Computed density of states near the Fermi level, density and mean nearest-neighbour distance for crystals that contain cadmium

The table collects the calculated density of states near the Fermi level, density and mean nearest-neighbour distance of 10 crystals that contain cadmium, obtained with PBEsol as implemented in VASP.

| crystal | structure | DOS within 0.2 eV of the Fermi level (states/eV per atom) | density (g/cm³) | mean nearest-neighbour distance (Å) |
|---|---|---|---|---|
| CdCo2SiO6 | P-3m1 | 0.520 | 6.0 | 1.8761 |
| MgMn2CdO4 | Pm | 0.121 | 4.8 | 2.0199 |
| CdHgO2 | P4/mmm | 0.171 | 10.5 | 2.3860 |
| ZnCdCuTe3 | Imm2 | 0.435 | 6.1 | 2.6070 |
| MgCd2Sn2S5 | Imm2 | 0.133 | 5.1 | 2.7037 |
| CdSiBi2 | P3m1 | 0.475 | 6.9 | 2.7206 |
| Cd4Pt | Ccce | 0.408 | 9.2 | 2.7239 |
| Cd2TeSe | P4/nmm | 0.324 | 7.2 | 2.8095 |
| Li2CdSnPb2 | R3m | 0.334 | 7.8 | 2.8887 |
| SrCdHg2 | Heusler | 0.489 | 10.0 | 3.1935 |

A clear correlation between density of states near the Fermi level and density is not found in the present data. The highest density of states near the Fermi level in the table is found for CdCo2SiO6 (0.520 states/eV per atom), and the lowest density of states near the Fermi level for MgMn2CdO4 (0.121 states/eV per atom).